Crystals of space group Fm-3m that contain oxygen: band gaps

Listed below are 12 crystals of space group Fm-3m that contain oxygen together with their band gaps. These values were obtained from calculations with PW91 performed in FLEUR MaX-R8.1. The atomic positions and cell shapes were taken from an earlier relaxation with PBE. The column for the mean atomic mass was determined by the formula of each compound, not by the calculations. Calculations with PW91 generally underestimate band gaps relative to measurement. The calculations gave no indication of whether every crystal considered could be synthesized. Some were known only as hypothetical structures.

```
crystal    band gap (eV)  mean atomic mass (u)
Ba2SnPbO6           0.00                 69.66
Ba2TaBiO6           2.71                 76.06
Ba2LaNbO6           3.08                 60.25
Sr2RuSnO6           0.00                 49.10
Ba2TiSnO6           2.67                 53.72
Ba2LaTaO6           3.55                 69.05
YPb2BiO6            1.94                 80.83
AlPb2BiO6           0.00                 74.64
InPb2BiO6           0.00                 83.42
Sr2HfTiO6           2.50                 49.76
NaPb2IO6            2.55                 66.03
Sr2AlSbO6           1.90                 42.00
```

Within this set of crystals, the band gap and the mean atomic mass showed no clear connection. With values of band gap of 2.71 eV and 2.67 eV, Ba2TaBiO6 and Ba2TiSnO6 were almost alike in this respect, yet their mean atomic mass was clearly different: 76.06 u for Ba2TaBiO6 and 53.72 u for Ba2TiSnO6. For the rest of the table the mean band gap was 2.34 eV, whereas for the 5 crystals that contain lead it was 0.90 eV.